Entries: 10 films with (100) faces. Columns: surface energy and mean nearest-neighbour distance, as calculated with rigid-ion Morse in LAMMPS.

| crystal | crystal structure | film | surface energy (J/m²) | mean nearest-neighbour distance (Å) |
|---|---|---|---|---|
| SnO2(100) | P4_2/nmc | 14.4 Å | 1.80 | 2.008 |
| GeSnO4(100) | Pmn2_1 | 4.6 Å | 2.55 | 1.794 |
| SnSiO4(100) | P-42_1m | 6.7 Å | 1.56 | 1.699 |
| ZnO(100) | P4_2/mnm | 8.3 Å | 0.95 | 1.909 |
| TiGeO4(100) | P-42_1m | 4.6 Å | 1.91 | 1.787 |
| ZrO2(100) | I4_1/amd | 8.1 Å | 2.04 | 2.051 |
| Mg3Zn2O5(100) | C2/m | 4.3 Å | 2.91 | 1.917 |
| Sr2TiSnO6(100) | P4/mbm | 11.3 Å | 1.66 | 2.052 |
| Al2O3(100) | C2/m | 17.0 Å | 1.73 | 1.745 |
| Mg5ZnO6(100) | C2/m | 6.3 Å | 1.10 | 2.107 |

Knowing the surface energy of a crystal here says little about its mean nearest-neighbour distance.